The table covers 11 crystals with the Heusler structure. Their formation energy, lattice parameter a and minimum optical phonon frequency were not measured but calculated, using PBEsol as implemented in GPAW 26.7.0.

```
crystal  formation energy (eV/atom)  a (Å)  min. optical phonon at Γ (cm⁻¹)
FeRu2Pb                      0.3808  6.242                            165.5
InFeCo2                      0.0512  5.890                            184.5
CdAg2Sn                      0.0380  6.795                             73.3
CrBe2Co                     −0.0541  5.307                            232.2
Li2AgSn                     −0.3131  6.432                             82.5
KLi2Sb                      −0.5206  7.123                            124.2
LiIn2Pt                     −0.5330  6.506                            113.8
LiPd2Sn                     −0.6611  6.259                            120.0
TiAlRu2                     −0.7221  6.030                            190.4
Al2CoIr                     −0.7626  5.848                            202.8
Al2PtIr                     −0.8492  6.065                            104.8
```

The highest formation energy in the table belonged to FeRu2Pb (0.3808 eV/atom), the lowest to Al2PtIr (−0.8492 eV/atom). No clear connection between the formation energy and the lattice parameter a appeared in these data. The 3 crystals that contain aluminium averaged −0.7780 eV/atom in formation energy, while all other crystals averaged −0.2015 eV/atom.